**Table: gap between filled and empty levels and maximum atomic spin moment for point defects in crystals that contain chlorine**

The table below lists the gap between filled and empty levels and maximum atomic spin moment of 8 point defects in crystals that contain chlorine, all calculated with r2SCAN in GPAW 26.7.0.

```
crystal,crystal structure,defect,gap between filled and empty levels (eV),max. spin moment of an atom (μB)
KFeCl4,P2_1/c,"O interstitial, cell of 25 atoms",1.7,3.9
PbCl2,Pnma,"Tl-doped, cell of 24 atoms",0.3,0.3
K2BrCl,R-3m,"Se-doped, cell of 28 atoms",0.9,0.4
InCl3,–,"Zn-doped, sheet, cell of 32 atoms",0.0,0.1
Li6VCl8,Fm-3m,"Cl vacancy (6-fold site), cell of 29 atoms",0.5,2.5
CaClF,P4/nmm,"Cs-doped, cell of 24 atoms",0.0,0.1
Ca2Br3Cl,Pm,"Cu-doped, cell of 24 atoms",0.6,0.5
Na3ClO,Pm-3m,"Se-doped, cell of 40 atoms",0.0,0.1
```

There is a rough trend that the maximum atomic spin moment is larger where the gap between filled and empty levels is larger. The trend breaks for Se-doped K2BrCl and the Cl vacancy in Li6VCl8. Se-doped K2BrCl has a gap between filled and empty levels of 0.9 eV and the Cl vacancy in Li6VCl8 one of 0.5 eV, yet the maximum atomic spin moment is 0.4 μB for Se-doped K2BrCl and 2.5 μB for the Cl vacancy in Li6VCl8, so smaller for Se-doped K2BrCl.